Here we compare 10 crystals of three elements in terms of their volume per atom and density of states near the Fermi level. The values were computed with PBEsol, using VASP 6.6.1.

| crystal | structure | volume per atom (Å³) | DOS within 0.2 eV of the Fermi level (states/eV per atom) |
|---|---|---|---|
| FeNi4Pt | P3m1 | 11.6 | 1.41 |
| Zr3TiC4 | Pm-3m | 12.1 | 0.14 |
| NbNiSi2 | Pmmm | 13.2 | 0.50 |
| NiPtGe | Pm | 13.6 | 0.27 |
| Ta2WSi6 | C222 | 14.0 | 0.30 |
| InPd4Bi | P-6m2 | 17.2 | 0.52 |
| GaPd2Sb | Pmn2_1 | 17.4 | 0.28 |
| V4Ge5Sn | I-4 | 17.7 | 0.91 |
| NaLuAl4 | Pm | 20.0 | 0.45 |
| InAgS2 | P3m1 | 24.1 | 0.18 |

In this set, no crystal exceeds FeNi4Pt in density of states near the Fermi level (1.41 states/eV per atom), and none falls below Zr3TiC4 (0.14 states/eV per atom). No clear connection between the density of states near the Fermi level and the volume per atom emerges from these data.